Results for films with (11-20) faces: ionisation energy, electron affinity and band gap

We calculated ionisation energy, electron affinity and band gap for 10 films with (11-20) faces. All values come from r2SCAN calculations carried out in VASP 6.6.1.

| crystal | crystal structure | film | ionisation energy (eV) | electron affinity (eV) | band gap (eV) |
|---|---|---|---|---|---|
| Al2O3(11-20) | R3m | 9.1 Å | 6.96 | 2.853 | 4.1 |
| MgZn2Cd2Te5(11-20) | R3m | 4.5 Å | 5.75 | 3.039 | 2.7 |
| AlGaAsN(11-20) | R3m | 3.6 Å | 5.88 | 3.340 | 2.5 |
| Cd5Te4S(11-20) | R3m | 4.5 Å | 5.73 | 3.338 | 2.4 |
| Si3Sn(11-20) | P3m1 | 6.0 Å, H-capped | 5.27 | 2.956 | 2.3 |
| Si3GeSn2(11-20) | P3m1 | 6.1 Å, H-capped | 4.92 | 3.317 | 1.6 |
| Al3InBAs5(11-20) | R3m | 7.9 Å | 5.32 | 4.087 | 1.2 |
| Cs2O(11-20) | R-3m | 8.3 Å | 2.00 | 0.969 | 1.0 |
| GaCuO2(11-20) | R-3m | 4.5 Å | 4.75 | 3.880 | 0.9 |
| ScInN2(11-20) | R-3m | 14.8 Å | 4.31 | 3.497 | 0.8 |

In most pairs of crystals, the one with the higher ionisation energy also has the larger band gap. A departure from this pattern is seen for AlGaAsN(11-20) and MgZn2Cd2Te5(11-20). Their ionisation energies are 5.88 eV and 5.75 eV, so AlGaAsN(11-20) has the higher ionisation energy, but the band gaps are 2.5 eV and 2.7 eV, so the band gap of AlGaAsN(11-20) is smaller. Among the 3 crystals that contain aluminium, the band gap averages 2.6 eV. For the remaining crystals, the average is 1.7 eV.